# A comparison of mean nearest-neighbour distance and surface energy in films with (11-20) faces

This section looks at 9 films with (11-20) faces. For each of them, the mean nearest-neighbour distance and surface energy were calculated with PET-OMat-S, using UPET 0.3.1.

| crystal | crystal structure | film | mean nearest-neighbour distance (Å) | surface energy (J/m²) |
|---|---|---|---|---|
| BaSnF6(11-20) | R-3 | 11.4 Å | 2.0992 | 0.2 |
| Zn2CdHgS4(11-20) | P3m1 | 6.0 Å | 2.3740 | 0.3 |
| CuGeAsSe(11-20) | R3m | 5.9 Å | 2.4026 | 0.5 |
| SrHfSb2(11-20) | R-3m | 8.4 Å | 2.9365 | 0.6 |
| Si4C(11-20) | R3m | 7.0 Å | 2.1009 | 0.9 |
| NbMoN2(11-20) | P-6m2 | 4.4 Å | 2.0132 | 1.6 |
| MoSiC2(11-20) | R3m | 7.8 Å | 1.8850 | 1.9 |
| Sc3AlN4(11-20) | R-3m | 6.2 Å | 2.0042 | 2.3 |
| ScB2(11-20) | P6/mmm | 7.8 Å | 1.9659 | 2.9 |

Crystals with a larger mean nearest-neighbour distance mostly have a lower surface energy, although this is a tendency and not a strict rule. SrHfSb2(11-20) departs from this tendency: its mean nearest-neighbour distance is larger than that of BaSnF6(11-20) (2.9365 Å against 2.0992 Å), yet its surface energy is higher (0.6 J/m² against 0.2 J/m²). The largest mean nearest-neighbour distance is found for SrHfSb2(11-20) and the smallest for MoSiC2(11-20), with values of 2.9365 Å and 1.8850 Å.